Below are 16 crystals that contain oxygen with their net spin moments per atom. The values were calculated with BLYP, using SIESTA 5.4.2. The structures used here were relaxed beforehand with PBE. The mean atomic mass in the table is not a calculated result. It follows from the formula.

| crystal | structure | net moment per atom (μB) | mean atomic mass (u) |
|---|---|---|---|
| CaLaRu2O6 | Fm-3m | 0.23 | 47.7 |
| HfTaNbVO8 | Cmm2 | 0.24 | 52.6 |
| ZnCuO2 | Cm | 0.00 | 40.2 |
| VCr2AlO6 | R3 | 0.80 | 27.8 |
| TaVO4 | Cmc2_1 | 0.33 | 49.3 |
| MnCdO2 | C2/m | 0.00 | 49.8 |
| TaNb2VO8 | P2/m | 0.20 | 45.5 |
| TaVO4 | I4_1md | 0.33 | 49.3 |
| MgCu5O6 | P3m1 | 0.01 | 36.5 |
| HfTiTaNbO8 | Cmm2 | 0.13 | 52.4 |
| MnZnO2 | C2/m | 0.00 | 38.1 |
| TiNbV2O8 | C2/m | 0.25 | 30.9 |
| MgMnO2 | C2/m | 0.00 | 27.8 |
| NiWO4 | P2/c | 0.33 | 51.1 |
| CaMnO2 | C2/m | 0.00 | 31.8 |
| TiNbMo2O8 | C2/m | 0.17 | 38.4 |

The net spin moment per atom does not follow the mean atomic mass in any clear way in this set. Averaged over the 6 crystals that contain vanadium, the net spin moment per atom is 0.36 μB, against 0.09 μB for the rest. TaVO4 (Cmc2_1) and MnCdO2 show that a similar mean atomic mass need not mean a similar net spin moment per atom: 49.3 u and 49.8 u, but 0.33 μB and 0.00 μB.